For this table I ran VASP with PBE+rVV10L on 7 sheets that contain tellurium and took their electron affinity, minimum direct gap and ionisation energy from the output. The atomic positions and cells were taken from a prior PBE+D3(BJ) relaxation.

```
crystal	form	electron affinity (eV)	minimum direct gap (eV)	ionisation energy (eV)
GaTe	3 layers	4.13	0.974	4.7
BiSbTe3	single layer	4.31	1.032	5.1
WTeSe	4 layers	3.52	1.397	4.1
Bi2TeSe2	parallel, Se over Se	4.78	1.018	5.7
BiSbTe2Se	2 layers	4.52	0.486	4.9
Ga4TeSe3	2 layers	4.24	1.283	5.4
BiSb3Te4Se2	2 layers	4.48	0.445	4.9
```

Of all the crystals here, Bi2TeSe2 has the largest electron affinity, 4.78 eV, and WTeSe the smallest electron affinity, 3.52 eV. Where the ionisation energy is higher, the electron affinity is mostly larger as well. One case that goes against this is Ga4TeSe3 and BiSbTe2Se: Ga4TeSe3 has the higher ionisation energy of the two (5.4 eV against 4.9 eV), yet its electron affinity of 4.24 eV is smaller than the 4.52 eV of BiSbTe2Se. I averaged the electron affinity separately: 4.52 eV for the 4 crystals that contain bismuth, and 3.96 eV for the rest.